Calculations with r2SCAN+D4 in VASP give the mean nearest-neighbour distance, density and band gap shown here. The set holds 6 crystals of space group P4/mmm that contain oxygen. The calculations do not give the mean atomic mass. It follows directly from the formula.

| crystal | mean nearest-neighbour distance (Å) | density (g/cm³) | band gap (eV) | mean atomic mass (u) |
|---|---|---|---|---|
| InSb2BrO4 | 2.3160 | 6.691 | 1.2 | 62.8 |
| ZnCdO2 | 2.2591 | 7.517 | 0.0 | 52.4 |
| BaMgO2 | 2.5294 | 4.855 | 0.7 | 48.4 |
| Sr2MgTeO6 | 2.0519 | 5.486 | 0.0 | 42.3 |
| InP2BrO4 | 2.1319 | 5.156 | 0.0 | 40.1 |
| Li6BrClO2 | 2.0922 | 2.684 | 5.3 | 18.9 |

In most cases, the mean atomic mass is higher when the mean nearest-neighbour distance is larger. This is a tendency, not a law. Take BaMgO2 and InSb2BrO4. BaMgO2 has the larger mean nearest-neighbour distance, 2.5294 Å against 2.3160 Å. But its mean atomic mass is lower, 48.4 u against 62.8 u. Of all the crystals here, BaMgO2 has the largest mean nearest-neighbour distance. Its value is 2.5294 Å. The smallest mean nearest-neighbour distance is that of Sr2MgTeO6, 2.0519 Å.